### Calculated band gap, lattice parameter b and lattice parameter a of crystals of space group I2_12_12_1 that contain antimony

Using VASP 6.6.1 with PBEsol, I obtained band gap, lattice parameter b and lattice parameter a for 9 crystals of space group I2_12_12_1 that contain antimony. These are listed in the table.

| crystal | band gap (eV) | b (Å) | a (Å) |
|---|---|---|---|
| CdSnBiSb | 0.00 | 6.6693 | 6.5196 |
| ZnSnSbAs | 0.00 | 6.0637 | 6.0522 |
| ZnSiBiSb | 0.00 | 6.1823 | 6.0906 |
| GaSbAsN | 0.00 | 5.6013 | 4.8893 |
| AlBSbP | 0.17 | 5.2881 | 5.2203 |
| GaInSbP | 0.26 | 5.9870 | 5.9643 |
| ZnSiSbP | 0.37 | 5.7269 | 5.6297 |
| AlGaSbAs | 0.65 | 5.9139 | 5.9105 |
| SbNO | 1.00 | 5.8675 | 5.4097 |

In most cases I see a larger lattice parameter b go along with a larger lattice parameter a. This does not hold for AlBSbP and GaSbAsN. Although AlBSbP has the larger lattice parameter a (5.2203 Å against 4.8893 Å), its lattice parameter b of 5.2881 Å is smaller than that of GaSbAsN, 5.6013 Å. The largest lattice parameter a in the table belongs to CdSnBiSb (6.5196 Å), the smallest to GaSbAsN (4.8893 Å).

The band gaps here are from PBEsol, which usually gives smaller values than measurement.